### Calculated substitution energy, density of states near the Fermi level and change in volume per atom for indium-doped crystals

Below you'll find substitution energy, density of states near the Fermi level and change in volume per atom for 19 indium-doped crystals. These are calculated values (PBE, run in VASP 6.6.1).

```
crystal     crystal structure                      defect  substitution energy (eV)  DOS within 0.4 eV of the Fermi level (states/eV per atom)  change in volume (%)
MgAg                CsCl type  In-doped, cell of 32 atoms                       0.3                                                      0.287                 0.587
Ti                        fcc  In-doped, cell of 27 atoms                      -0.8                                                      1.581                 1.202
AlNi                CsCl type  In-doped, cell of 32 atoms                       1.6                                                      0.446                 1.955
Ta                        bcc  In-doped, cell of 32 atoms                       0.5                                                      1.209                 0.472
ZnCu                CsCl type  In-doped, cell of 32 atoms                       0.5                                                      0.258                 2.093
PtSb2                    Pa-3  In-doped, cell of 24 atoms                       0.6                                                      0.316                 0.368
Co2PdPtSi2              P-4m2  In-doped, cell of 24 atoms                       1.5                                                      0.405                 1.942
GaPt6Sn                P4/mmm  In-doped, cell of 32 atoms                       0.1                                                      0.505                -0.155
SiPb                 wurtzite  In-doped, cell of 36 atoms                      -0.3                                                      0.143                -0.696
VCo2Si6                 P-3m1  In-doped, cell of 36 atoms                       1.3                                                      0.476                 1.906
Mg2Pb            antifluorite  In-doped, cell of 24 atoms                       0.6                                                      0.220                 1.824
Pt4SiGe                  Cmmm  In-doped, cell of 24 atoms                       0.8                                                      0.302                 2.064
Au4SnBi                    R3  In-doped, cell of 24 atoms                      -0.2                                                      0.346                -1.122
ZnBe4Pd                 F-43m  In-doped, cell of 24 atoms                       1.0                                                      0.156                 3.443
Mg3ZnN                  Pm-3m  In-doped, cell of 35 atoms                      -0.1                                                      0.317                 1.104
MgAl                     R-3m  In-doped, cell of 32 atoms                      -0.1                                                      0.433                 1.544
NaAgSn               P6_3/mmc  In-doped, cell of 36 atoms                       0.0                                                      0.379                -0.157
MgFeB4                 P6/mmm  In-doped, cell of 24 atoms                       2.6                                                      0.436                 3.551
Si2Ge3Sn                 P3m1  In-doped, cell of 24 atoms                       0.3                                                      0.140                 2.064
```

The change in volume per atom and the density of states near the Fermi level don't appear to be related in any obvious way here. In-doped Ti has the highest density of states near the Fermi level in the table (1.581 states/eV per atom), and In-doped Si2Ge3Sn has the lowest density of states near the Fermi level (0.140 states/eV per atom).

The defects are neutral, and their energies refer to atoms exchanged with the pure elements.